## Electron affinity and band gap of films with (100) faces

We list below the electron affinity and band gap of 10 films with (100) faces. None of these numbers is measured: all come from LDA calculations run in SIESTA 5.4.2. We did not relax the structures with the same method: that step had already been done with PBE.

| crystal | crystal structure | film | electron affinity (eV) | band gap (eV) |
|---|---|---|---|---|
| YClO(100) | P4/nmm | 7.8 Å | 1.698 | 4.6 |
| Li3PSe2S2(100) | P-42_1m | 12.3 Å | 3.934 | 2.0 |
| SnO2(100) | P4_2/nmc | 7.2 Å | 6.799 | 0.3 |
| Al5AsP4(100) | I-4 | 17.6 Å | 4.608 | 0.5 |
| HfO2(100) | Pca2_1 | 13.2 Å | 3.290 | 4.0 |
| Mg3ZnO4(100) | I4/mmm | 10.7 Å | 2.543 | 2.5 |
| ZnHg2Te2Se(100) | I-4m2 | 9.0 Å | 4.532 | 0.8 |
| Ge4Se5S3(100) | C2 | 15.3 Å | 4.532 | 1.3 |
| Al2GaAs3(100) | Imm2 | 4.1 Å | 3.738 | 1.9 |
| AlIn2Sb3(100) | I-4m2 | 4.6 Å | 3.872 | 1.1 |

The band gap and the electron affinity tend to move in opposite directions: crystals with a larger band gap usually have a smaller electron affinity. Li3PSe2S2(100) and Al2GaAs3(100) go against the tendency. Although the band gap of Li3PSe2S2(100) is larger (2.0 eV versus 1.9 eV), its electron affinity is larger than that of Al2GaAs3(100) (3.934 eV versus 3.738 eV).